Calculated Young's modulus and volume per atom for crystals that contain tellurium

For 13 crystals that contain tellurium the table gives Young's modulus and volume per atom, each value calculated at the MACE-MPA-0 level with MACE.

| crystal | structure | Young's modulus (GPa) | volume per atom (Å³) |
|---|---|---|---|
| FeNi2TeO6 | R3 | 175 | 11.133 |
| TiCdTeO2 | P4/mmm | 115 | 18.040 |
| Pd4Te3S5 | R3 | 41 | 20.398 |
| Mg3Te2S | P-3m1 | 70 | 23.612 |
| Zn2TeSe | P2 | 69 | 24.001 |
| LiSbTe2 | R-3m | 43 | 28.689 |
| TlAgTe | Pnma | 23 | 29.416 |
| Ge2Sn2Te3Se | Cm | 33 | 29.678 |
| MgZn2Te3 | P3m1 | 45 | 31.465 |
| Bi2Sb2Te3Se3 | Pm | 18 | 32.303 |
| CaZnTeSe | P3m1 | 21 | 33.233 |
| Pb8Te6SeS | P-1 | 54 | 33.668 |
| MgCd4Te5 | Imm2 | 32 | 36.391 |

On the whole, the larger the volume per atom, the lower the Young's modulus, as a rule rather than without fail. The tendency does not hold for every pair. Pb8Te6SeS has the larger volume per atom (33.668 Å³ against 29.416 Å³ for TlAgTe), yet its Young's modulus of 54 GPa is higher than that of TlAgTe, at 23 GPa. Of all the crystals here, the Young's modulus is highest for FeNi2TeO6 (175 GPa) and lowest for Bi2Sb2Te3Se3 (18 GPa).